## Computed Young's modulus, Poisson's ratio, density and bulk modulus for crystals that contain oxygen

The table lists the Young's modulus, Poisson's ratio, density and bulk modulus of 10 crystals that contain oxygen, calculated with PET-MAD-S 1.6 in UPET 0.3.1.

| crystal | structure | Young's modulus (GPa) | Poisson's ratio | density (g/cm³) | bulk modulus (GPa) |
|---|---|---|---|---|---|
| Na4WMoO8 | F-43m | 80 | 0.271 | 4.463 | 58.4 |
| CdO | rock salt | 147 | 0.335 | 8.194 | 148.3 |
| Ca4SO3 | Pm-3m | 159 | 0.202 | 3.022 | 89.2 |
| Ti2RuWO8 | Cm | 171 | 0.327 | 5.801 | 164.6 |
| Ba2TaInO6 | P4/mmm | 217 | 0.250 | 7.676 | 144.9 |
| Mg3CdO4 | Pm-3m | 235 | 0.246 | 4.898 | 154.4 |
| Ir2RuWO8 | Cmm2 | 263 | 0.316 | 10.197 | 239.0 |
| NaLiV2O4 | P-3m1 | 284 | 0.217 | 4.633 | 167.5 |
| Li2SbPO6 | R-3 | 319 | 0.220 | 4.996 | 190.2 |
| Hf2SiGeO8 | C2/m | 345 | 0.268 | 7.719 | 247.7 |

Hf2SiGeO8 has the highest Young's modulus in the table at 345 GPa, while Na4WMoO8 has the lowest at 80 GPa. In most cases, the bulk modulus is higher where the Young's modulus is higher. Compared with CdO, Ca4SO3 has a higher Young's modulus, 159 GPa against 147 GPa, and nevertheless a lower bulk modulus, 89.2 GPa against 148.3 GPa. The 3 crystals that contain tungsten have a mean Young's modulus of 171 GPa, the others one of 244 GPa.